Calculated lattice parameter a, longitudinal speed of sound and transverse speed of sound for crystals of space group P-43m that contain arsenic

We calculated the lattice parameter a, longitudinal speed of sound and transverse speed of sound of 6 crystals of space group P-43m that contain arsenic with PBE, using the unnamed plane-wave code. The results are listed below. Mean atomic masses need no calculation of the kind above. They are read off the chemical formula.

| crystal | mean atomic mass (u) | a (Å) | longitudinal speed of sound (km/s) | transverse speed of sound (km/s) |
|---|---|---|---|---|
| Ge3As4 | 73.94 | 5.522 | 4.1 | 2.4 |
| Si3As4 | 54.85 | 5.367 | 5.1 | 3.1 |
| Li4Zn4As3P | 45.42 | 5.911 | 5.1 | 3.1 |
| Ti4Co4Sb3As | 72.28 | 5.826 | 5.9 | 3.3 |
| Ti4Co4SbAs3 | 64.48 | 5.685 | 6.2 | 3.5 |
| Li4Zn4AsP3 | 38.09 | 5.802 | 5.7 | 3.5 |

There is a tendency for the transverse speed of sound to be higher when the longitudinal speed of sound is higher. Ti4Co4Sb3As and Li4Zn4AsP3 go against this tendency. Ti4Co4Sb3As has the higher longitudinal speed of sound (5.9 km/s against 5.7 km/s), yet its transverse speed of sound is lower: 3.3 km/s against 3.5 km/s.